Crystals of two elements: band gaps

Here we collect calculated band gaps for 8 crystals of two elements. The calculations used revPBE and were run in the unnamed plane-wave code. Unlike the other columns, the mean atomic mass follows from the chemical formula and needs no calculation.

```
crystal  structure  mean atomic mass (u)  band gap (eV)
TaRu     CsCl type                   141            0.0
HfB      rock salt                    95            0.0
CdF2      fluorite                    50            2.9
CoSi2     fluorite                    38            0.0
NiSi2     fluorite                    38            0.0
KCl      CsCl type                    37            4.5
SiS2          Ibam                    31            3.3
MgO      rock salt                    20            4.3
```

The band gap and the mean atomic mass tend to move in opposite directions here: a larger band gap usually comes with a lower mean atomic mass. Compare CdF2 with CoSi2. Although CdF2 has the larger band gap (2.9 eV versus 0.0 eV), its mean atomic mass of 50 u is higher than the 38 u of CoSi2.

As a rule, the band gaps obtained with revPBE come out smaller than those measured.